The table lists minimum direct gap, layer spacing and interlayer binding energy for 6 sheets that contain tellurium, calculated with LDA in CP2K.

| crystal | form | minimum direct gap (eV) | layer spacing (Å) | binding energy of the two layers (J/m²) |
|---|---|---|---|---|
| Bi2Te3 | parallel, Te over a deeper Te | 0.55 | 10.062 | 0.30 |
| BiSbTeSe2 | parallel, Se over Bi | 0.64 | 9.898 | 0.21 |
| MoTeSe | turned 180°, Te over Se | 0.81 | 7.329 | 0.12 |
| GaInTe2 | turned 180°, Te over In | 0.98 | 8.571 | 0.16 |
| MoTe2 | parallel, Te over Te | 1.14 | 7.753 | 0.10 |
| InTe | parallel, Te over Te | 1.27 | 9.619 | 0.07 |

No crystal in the table exceeds InTe in minimum direct gap (1.27 eV), and none falls below Bi2Te3 (0.55 eV). On the whole, the interlayer binding energy is lower for crystals whose minimum direct gap is larger. Not every pair fits. Although the minimum direct gap of GaInTe2 is larger than that of MoTeSe (0.98 eV, 0.81 eV), its interlayer binding energy, 0.16 J/m², is higher than the 0.12 J/m² of MoTeSe.